This table gathers calculated ionisation energy, electron affinity and band gap for 9 single layers that contain sulfur. The calculations were done in GPAW 26.7.0 with r2SCAN. The calculations start from structures that had already been relaxed with PBEsol.

```
crystal   ionisation energy (eV)  electron affinity (eV)  band gap (eV)
HfMoS4                     6.374                   6.343          0.000
ZrHf2S6                    6.653                   5.185          1.467
Hf2SeS3                    6.254                   5.115          1.139
HgSbSe2S                   6.035                   4.928          1.107
PtSnS4                     6.385                   4.908          1.477
Sb2S3                      5.501                   4.078          1.423
AlFeP2S6                   4.417                   3.801          0.616
GeS                        4.690                   3.150          1.540
SnS                        4.613                   2.977          1.636
```

Crystals with a larger electron affinity mostly have a higher ionisation energy as well. Hf2SeS3 and PtSnS4 go against this. Although Hf2SeS3 has the larger electron affinity of the two, 5.115 eV against 4.908 eV, its ionisation energy is lower, 6.254 eV against 6.385 eV. Taking only the 3 crystals that contain hafnium, we get a mean electron affinity of 5.548 eV. The other crystals give 3.974 eV.